The table below lists 8 crystals of space group R3m that contain cobalt with their elastic constant C11 and density, all calculated with MACE-MPA-0 in MACE.

| crystal | C11 (GPa) | density (g/cm³) |
|---|---|---|
| V2Ga2CoRe3 | 404 | 13.0 |
| CoNi2Ru2Si10 | 189 | 5.2 |
| TiNbAl2Co8 | 280 | 7.5 |
| Fe2Co2Pt | 336 | 11.1 |
| Ti2TaNbCo8 | 316 | 9.2 |
| Nb3Co7Mo3 | 319 | 9.5 |
| Fe2Co2Pd | 300 | 8.9 |
| Fe2Co2Ni | 270 | 8.4 |

The extremes of the elastic constant C11 are V2Ga2CoRe3 at 404 GPa and CoNi2Ru2Si10 at 189 GPa. There is a tendency for the elastic constant C11 to be higher where the density is higher. The trend breaks for Fe2Co2Ni and TiNbAl2Co8. Although Fe2Co2Ni has the higher density of the two (8.4 g/cm³ and 7.5 g/cm³), its elastic constant C11 is lower, at 270 GPa against 280 GPa. For Fe2Co2Ni 270 GPa, Fe2Co2Pd 300 GPa, Fe2Co2Pt 336 GPa, where only one element moves down the group, the elastic constant C11 goes up each time.